**Crystals of space group Cm that contain nitrogen and their calculated band gaps**

For 14 crystals of space group Cm that contain nitrogen, the table reports band gaps as obtained from calculations with rSCAN. These calculations were carried out in GPAW. The crystal structures were relaxed beforehand with r2SCAN. The mean atomic mass requires no calculation beyond the formula of each crystal.

| crystal | mean atomic mass (u) | band gap (eV) |
|---|---|---|
| Al2GaIn3N6 | 46.0 | 1.309 |
| Sc2GaIn3N6 | 49.0 | 1.599 |
| Ta3BiN4O4 | 72.7 | 1.619 |
| ScAl2Ga3N6 | 32.7 | 3.313 |
| ScAl2GaIn2N6 | 40.2 | 2.033 |
| Sc3AlInN5 | 34.7 | 1.550 |
| Ta3SbN4O4 | 65.4 | 2.707 |
| ScAl2Ga2InN6 | 36.4 | 2.476 |
| Al6GaAs6N | 49.7 | 1.055 |
| ScAlGaIn3N6 | 47.5 | 1.385 |
| ScAl2In3N6 | 44.0 | 1.661 |
| Y2ScInN4 | 49.2 | 1.369 |
| Ta3NbN4O4 | 63.0 | 2.418 |
| Ta3VN4O4 | 59.5 | 1.666 |

The band gap ranges from 1.055 eV for Al6GaAs6N to 3.313 eV for ScAl2Ga3N6. The table shows no clear relation between the band gap and the mean atomic mass. With 1.599 eV and 1.619 eV, the band gaps of Sc2GaIn3N6 and Ta3BiN4O4 are close. Their mean atomic masses of 49.0 u and 72.7 u are not.